Calculated with MACE-MPA-0 in MACE, the volume per atom and formation energy of 14 crystals of space group Cm are collected in the table below.

```
crystal	volume per atom (Å³)	formation energy (eV/atom)
Nb3AsP2	16.155	-0.8682
Fe3Co2Ni2	11.491	0.0204
Zr2SiGe3	17.810	-0.6093
AlGaInSbN2	17.739	-0.3236
InCd2AgSe4	29.770	-0.5213
Ta4Nb2O15	13.370	-2.8651
MgZn2SnO4	13.742	-1.6616
VCrCN	8.592	-0.4930
HfGeSn2N4	15.650	-0.3201
Ag10P2S8I3Cl	24.738	-0.2367
YAl3P4	22.924	-0.6407
GeSnSb2Se5	28.941	-0.2593
Si5GeC2	15.285	0.3329
Si5Ge2Sn	22.813	0.0683
```

Formation energy ranges from -2.8651 eV/atom for Ta4Nb2O15 up to 0.3329 eV/atom for Si5GeC2. Formation energy and volume per atom do not appear to be related in any clear way here.